Table of maximum shift of a host atom, defect formation energy and outward shift of the neighbours for point defects in crystals that contain arsenic

Listed below are 9 point defects in crystals that contain arsenic together with their maximum shift of a host atom, defect formation energy and outward shift of the neighbours. All values were calculated with PET-MAD-S 1.6+D3(BJ) using UPET.

```
crystal       crystal structure                                                      defect  max. shift of a host atom (Å)  defect formation energy (eV)  mean outward shift of neighbours (Å)
In2SbAs                   P-4m2                                Sb vacancy, cell of 31 atoms                          0.693                         1.882                                  −0.5
As2Se3                     C2/m                  Se vacancy (site 1 of 3), cell of 29 atoms                          0.635                         1.329                                  −0.1
NaScZn4As4                 P2/m                  Zn vacancy (7-fold site), cell of 29 atoms                          0.196                         1.793                                  −0.1
Al3In2As3P2                 R3m            P-on-As antisite (site 2 of 3), cell of 30 atoms                          0.059                        −0.090                                  −0.1
Al2Ga4As3P3                  P1  Ga-on-Al antisite (next to 1 As and 3 P), cell of 36 atoms                          0.007                         0.384                                   0.0
Ga7Sb4As3                    Cm           As-on-Ga antisite (site 1 of 7), cell of 28 atoms                          0.102                         1.768                                   0.1
Ga3In2As5                   R3m           In-on-Ga antisite (site 1 of 3), cell of 30 atoms                          0.153                         0.087                                   0.1
AlGaIn2SbAs3                 Pm                         Sb-on-Al antisite, cell of 32 atoms                          0.265                         2.440                                   0.2
SrCaAsI                    Pmm2                                Ca vacancy, cell of 31 atoms                          2.431                         2.453                                   2.4
```

Of all crystals in the table, the Ga-on-Al antisite in Al2Ga4As3P3 has the smallest maximum shift of a host atom (0.007 Å) and the Ca vacancy in SrCaAsI the largest (2.431 Å). When the crystals are compared by defect formation energy, those with the higher values are mostly found to have a larger maximum shift of a host atom too.

This does not hold for every pair. The Zn vacancy in NaScZn4As4 has a higher defect formation energy than the Se vacancy in As2Se3 (1.793 eV against 1.329 eV), but a smaller maximum shift of a host atom (0.196 Å against 0.635 Å). Although the defect formation energy is nearly the same for the Sb-on-Al antisite in AlGaIn2SbAs3 (2.440 eV) and the Ca vacancy in SrCaAsI (2.453 eV), their maximum shift of a host atom is not: 0.265 Å for the Sb-on-Al antisite in AlGaIn2SbAs3, 2.431 Å for the Ca vacancy in SrCaAsI. Among the listed crystals, 4 contain gallium. Their mean maximum shift of a host atom is 0.132 Å, against 0.803 Å for the others.

All defects are taken as neutral. Their energies are given for atoms exchanged with the pure elements.